Below are 13 crystals that contain copper. For each one, unnamed-code calculations at the PBEsol level give the Poisson's ratio, elastic constant C12 and elastic constant C11 shown.

| crystal | structure | Poisson's ratio | C12 (GPa) | C11 (GPa) |
|---|---|---|---|---|
| LiTaCu2S4 | P-42m | 0.260 | 12.7 | 92 |
| Be2GaCuS4 | I-42m | 0.274 | 69.0 | 136 |
| Sr2Cu2SeSF2 | P4mm | 0.289 | 32.8 | 139 |
| ZrCu2Si2 | I4/mmm | 0.294 | 106.4 | 242 |
| ZnCu2SiSe4 | I-4 | 0.316 | 59.6 | 101 |
| TiCu4Pt | F-43m | 0.323 | 138.4 | 303 |
| AlCuPt | P3m1 | 0.344 | 128.0 | 240 |
| NbCuPtRu | P4mm | 0.345 | 245.4 | 312 |
| CuRuW2 | I4/mmm | 0.346 | 299.3 | 350 |
| CuPt7 | Fm-3m | 0.353 | 230.3 | 365 |
| CuPdO2 | R-3m | 0.379 | 127.2 | 201 |
| LiCu2 | P6/mmm | 0.381 | 79.4 | 160 |
| Sc2CuAgS4 | I-4 | 0.437 | 62.9 | 78 |

Sort the table by elastic constant C11, and the elastic constant C12 mostly increases along with it. Sr2Cu2SeSF2 does not fit this tendency: its elastic constant C11 is higher than that of Sc2CuAgS4 (139 GPa against 78 GPa), yet its elastic constant C12 is lower, 32.8 GPa against 62.9 GPa.

The elastic constant C12 ranges from 12.7 GPa for LiTaCu2S4 up to 299.3 GPa for CuRuW2. Split the table into the 4 crystals that contain sulfur and the rest. The mean elastic constant C12 is 44.4 GPa in the first group and 157.1 GPa in the second.